The table lists the maximum atomic spin moment and gap between filled and empty levels of 6 point defects in crystals that contain silver. All values were calculated with HSE06 in the unnamed plane-wave code.

| crystal | crystal structure | defect | max. spin moment of an atom (μB) | gap between filled and empty levels (eV) |
|---|---|---|---|---|
| AgGaS2 | I-42d | Pb-doped, cell of 64 atoms | 0.144 | 0.576 |
| CdAg2SiS4 | Pmn2_1 | Sb-doped, cell of 32 atoms | 0.208 | 0.599 |
| CsAgC2 | P4_2/mmc | H interstitial, cell of 33 atoms | 0.224 | 1.178 |
| AlAgO2 | Pna2_1 | P-doped, cell of 32 atoms | 0.295 | 0.932 |
| AlAgTe2 | I-42d | As-doped, cell of 32 atoms | 0.302 | 0.461 |
| GaAgSe2 | I-42d | P-doped, cell of 32 atoms | 0.329 | 0.599 |

No crystal in the table has a gap between filled and empty levels above that of the H interstitial in CsAgC2, which is 1.178 eV. None has a gap between filled and empty levels below that of As-doped AlAgTe2, which is 0.461 eV. Knowing the maximum atomic spin moment of a crystal here says little about its gap between filled and empty levels.